Listed are 17 films with (100) faces with their ionisation energy, electron affinity and band gap, all computed at the HSE06 level in VASP. The structures used here are those relaxed with r2SCAN.

| crystal | crystal structure | film | ionisation energy (eV) | electron affinity (eV) | band gap (eV) |
|---|---|---|---|---|---|
| In2AgAsSe2(100) | I-4m2 | 8.5 Å | 5.03 | 4.513 | 0.52 |
| SrCaSb(100) | I4/mmm | 4.8 Å | 2.53 | 2.003 | 0.52 |
| YScN2(100) | P4/nmm | 8.4 Å | 3.23 | 2.459 | 0.78 |
| HfNbO4(100) | P-42_1m | 9.6 Å | 4.48 | 3.488 | 0.99 |
| In3As2P(100) | I-4m2 | 6.4 Å | 5.37 | 4.290 | 1.08 |
| In3SbAs2(100) | I-4m2 | 8.8 Å | 5.06 | 3.799 | 1.26 |
| In2AsN(100) | Pmn2_1 | 5.8 Å | 5.64 | 4.286 | 1.35 |
| Sc2GeTe4(100) | I-4m2 | 5.8 Å | 5.26 | 3.841 | 1.42 |
| Ag2HgGeSe4(100) | I-42m | 11.8 Å | 6.49 | 5.012 | 1.48 |
| B2Te5(100) | I4/m | 7.6 Å | 5.38 | 3.850 | 1.53 |
| SnPbTeSe(100) | P4/nmm | 4.4 Å | 4.94 | 3.327 | 1.61 |
| In3SbAsP(100) | Imm2 | 4.4 Å | 5.15 | 3.446 | 1.71 |
| InCd2CuS4(100) | I-42m | 14.1 Å | 5.63 | 3.876 | 1.75 |
| Al2Ga3Sb5(100) | Imm2 | 4.3 Å | 5.40 | 3.597 | 1.80 |
| SrCaTi2O6(100) | I-42m | 8.1 Å | 7.12 | 3.207 | 3.91 |
| Sc2O3(100) | C2/m | 22.5 Å | 7.50 | 2.009 | 5.49 |
| ZrO2(100) | P4_2/mnm | 9.7 Å | 8.58 | 3.002 | 5.58 |

The highest ionisation energy belongs to ZrO2(100) (8.58 eV), the lowest ionisation energy to SrCaSb(100) (2.53 eV). Where the ionisation energy is higher, the band gap is mostly larger as well. In3As2P(100) is an exception: its ionisation energy is higher than that of SnPbTeSe(100) (5.37 eV against 4.94 eV), yet its band gap is smaller (1.08 eV against 1.61 eV). Of the crystals, 4 contain oxygen. Their mean ionisation energy is 6.92 eV, against 5.01 eV for the rest.